Crystals that contain palladium: density and volume per atom

For 16 crystals that contain palladium the calculated density and volume per atom are given below. The calculations used r2SCAN and were run in VASP. The mean atomic mass is not a calculated result. It follows directly from the formula.

```
crystal	structure	density (g/cm³)	mean atomic mass (u)	volume per atom (Å³)
NbPd3	I4/mmm	11.1	103.0	15.402
NiPd	R-3m	10.4	82.6	13.166
NiPd5Ge3	Amm2	10.3	89.9	14.551
Co5Pd3	Amm2	10.2	76.7	12.546
Lu2Pd2Si	P4/mbm	10.1	118.2	19.433
NiPd3Pt4Si8	Pm	9.8	86.4	14.603
PdPt3Te5Se3	R3	9.5	130.5	22.749
BaPd2	cubic Laves	9.0	116.7	21.477
YPd3Ge	P4mm	8.8	96.2	18.242
SrAuPdGe2	I-4m2	8.6	107.3	20.601
MgPdBi	half-Heusler	8.4	113.2	22.486
CuPdSn8	C222	7.7	112.0	24.057
Pd4Se3S5	R3	6.2	68.6	18.447
PdAs2O6	P-31m	6.2	39.1	10.549
PdSi2	Pnnm	5.7	54.2	15.850
RbKPd3Te4	Fdd2	5.6	106.0	31.306
```

In most pairs of crystals, the one with the higher mean atomic mass also has the larger volume per atom. Lu2Pd2Si and RbKPd3Te4 go against this tendency. Lu2Pd2Si has the higher mean atomic mass (118.2 u against 106.0 u), yet its volume per atom is smaller (19.433 Å³ against 31.306 Å³). The volume per atom is largest for RbKPd3Te4, with 31.306 Å³, and smallest for PdAs2O6, with 10.549 Å³.